## Densities across a set of crystals that contain osmium

Calculated with r2SCAN in the unnamed plane-wave code, the densities of 12 crystals that contain osmium are collected in the table below. The mean atomic mass is not a calculated result but follows from the formula.

```
crystal    structure  mean atomic mass (u)  density (g/cm³)
OsBF6            R-3                  39.4              6.8
OsC2           Pn-3m                  71.4              8.7
Os2C3          P-3m1                  83.3             13.3
LiOs       CsCl type                  98.6             14.0
Pd3Os     Cu3Au type                 127.4             14.5
Os2C          P6/mmm                 130.8             16.3
OsSe     zinc blende                 134.6             10.9
PdOs       CsCl type                 148.3             17.0
OsTe     zinc blende                 158.9             10.5
YbOs       CsCl type                 181.6             16.4
TlOs            R-3m                 197.3             18.2
OsBi       rock salt                 199.6             15.6
```

The highest density in the table belongs to TlOs (18.2 g/cm³), the lowest to OsBF6 (6.8 g/cm³). In general, a higher density goes with a higher mean atomic mass in this table. Compare Pd3Os and OsTe. Although the density of Pd3Os is higher (14.5 g/cm³ against 10.5 g/cm³), its mean atomic mass (127.4 u) is lower than the 158.9 u of OsTe. More room per atom explains the result. With a volume per atom of 25.2 Å³ against 14.6 Å³ for Pd3Os, OsTe is less dense even though its atoms are heavier.